Values of minimum direct gaps for 7 crystals of space group P-3 that contain oxygen. They were calculated in GPAW with HSE06@PBE. Relaxation of the structures was done earlier, with PBE. The column for mean atomic mass is not computed. It is taken from the chemical formula.

<table>
<tr><th>crystal</th><th>minimum direct gap (eV)</th><th>mean atomic mass (u)</th></tr>
<tr><td>CaLi2MgP2O8</td><td>7.4</td><td>19</td></tr>
<tr><td>SrLi2MgP2O8</td><td>7.6</td><td>23</td></tr>
<tr><td>BaLi2MgP2O8</td><td>7.6</td><td>26</td></tr>
<tr><td>BaNa2MgP2O8</td><td>7.1</td><td>28</td></tr>
<tr><td>Li2MgPbP2O8</td><td>6.5</td><td>31</td></tr>
<tr><td>K2Sr2Si2O7</td><td>4.8</td><td>32</td></tr>
<tr><td>K2Si2Pb2O7</td><td>4.4</td><td>51</td></tr>
</table>

The mean atomic mass mostly runs against the minimum direct gap. A larger minimum direct gap tends to mean a lower mean atomic mass. An example that breaks the trend is BaLi2MgP2O8, whose minimum direct gap of 7.6 eV is larger than the 7.4 eV of CaLi2MgP2O8, but whose mean atomic mass of 26 u is higher than the 19 u of CaLi2MgP2O8. Mean minimum direct gap: 7.3 eV for the 4 crystals that contain lithium, 5.4 eV for the rest.